Density, density of states near the Fermi level and formation energy for a set of crystals of space group R-3c

The density, density of states near the Fermi level and formation energy shown below were computed for 9 crystals of space group R-3c using r2SCAN in the unnamed plane-wave code.

```
crystal  density (g/cm³)  DOS within 0.2 eV of the Fermi level (states/eV per atom)  formation energy (eV/atom)
Na2F3              2.551                                                       1.66                     -2.1559
Na2Cl3             2.087                                                       1.11                     -1.4263
Ag2F3              5.961                                                       1.09                     -1.1997
Ag2Br3             5.720                                                       1.06                     -0.4810
Na2Br3             3.283                                                       0.95                     -1.3199
Zr3N               6.545                                                       0.76                     -1.0344
LiOsO3             8.333                                                       0.53                     -1.4615
Zr3O               6.686                                                       0.37                     -1.5313
TiBiO3             8.403                                                       0.37                     -2.1726
```

The 3 crystals that contain oxygen have a mean density of states near the Fermi level of 0.42 states/eV per atom, compared with 1.10 states/eV per atom for the rest. In most cases, a crystal with a higher density than another has a lower density of states near the Fermi level. An example of an exception is provided by Ag2F3 and Na2Br3. The density is higher for Ag2F3 (5.961 g/cm³) than for Na2Br3 (3.283 g/cm³), but the density of states near the Fermi level is higher for Ag2F3, at 1.09 states/eV per atom against 0.95 states/eV per atom.